The table lists the densities of states near the Fermi level of 12 crystals of three elements. The values were calculated with WC in FLEUR. The crystal structures had been relaxed with PBEsol before these calculations. Unlike the other values, the mean atomic mass follows directly from the formula.

```
crystal	mean atomic mass (u)	DOS within 0.2 eV of the Fermi level (states/eV per atom)
TiCrC2 (R-3m)	31.0	0.48
TiMoSi4 (Amm2)	42.7	0.61
HfV3C4 (Pm-3m)	47.4	0.53
Ti2TaC2 (P6_3/mmc)	60.1	0.64
TiCo4Mo (F-43m)	63.3	1.72
HfWS4 (P-4m2)	81.8	0.70
In3SbN2 (I-4m2)	82.4	0.30
HfCo4Mo (F-43m)	85.0	1.59
MnCr3Te4 (P2/m)	90.2	0.62
VNiPt (C2/c)	101.6	0.77
Zn2HgSn (F-43m)	112.5	0.39
TaW2Mo (P2/m)	161.1	0.38
```

The density of states near the Fermi level of TiCo4Mo is 1.72 states/eV per atom. This is the highest value in the table. The density of states near the Fermi level of In3SbN2 is the lowest, at 0.30 states/eV per atom. In this table, the mean atomic mass and the density of states near the Fermi level show no clear relation. The mean density of states near the Fermi level is 1.07 states/eV per atom for the 4 crystals that contain molybdenum. It is 0.55 states/eV per atom for the rest.